**Results for crystals of space group R3m: longitudinal speed of sound, elastic constant C13 and formation energy**

Calculations with MACE-MPA-0+D3(BJ), run in MACE 0.3.16, provide the longitudinal speed of sound, elastic constant C13 and formation energy of the 12 crystals of space group R3m below.

| crystal | longitudinal speed of sound (km/s) | C13 (GPa) | formation energy (eV/atom) |
|---|---|---|---|
| AlInCdO4 | 5.779 | 113.29 | −2.0909 |
| ZrGe2SnO6 | 5.543 | 65.26 | −2.0565 |
| MgZn3CdO5 | 5.577 | 82.30 | −1.7121 |
| Mg2Pb3SeS4 | 3.953 | 47.78 | −0.9277 |
| ScInN2 | 5.985 | 84.45 | −0.8804 |
| Li4Ga3InSe8 | 3.588 | 21.55 | −0.8345 |
| Li3NbTe3Se | 2.519 | 11.67 | −0.6763 |
| CdPbSeS | 3.547 | 48.82 | −0.5887 |
| Ga4InP5 | 5.533 | 47.22 | −0.3413 |
| SbAsTe2Se | 2.707 | 20.17 | −0.1321 |
| Al2Ga2InSb5 | 4.065 | 31.22 | −0.0766 |
| Ga2In2Bi3As | 3.145 | 34.42 | 0.0281 |

In most pairs of crystals, the one with the higher elastic constant C13 also has the higher longitudinal speed of sound. CdPbSeS runs against this trend. Its elastic constant C13 is higher than that of Al2Ga2InSb5 (48.82 GPa against 31.22 GPa), yet its longitudinal speed of sound is lower (3.547 km/s against 4.065 km/s). The longitudinal speed of sound ranges from 2.519 km/s for Li3NbTe3Se to 5.985 km/s for ScInN2.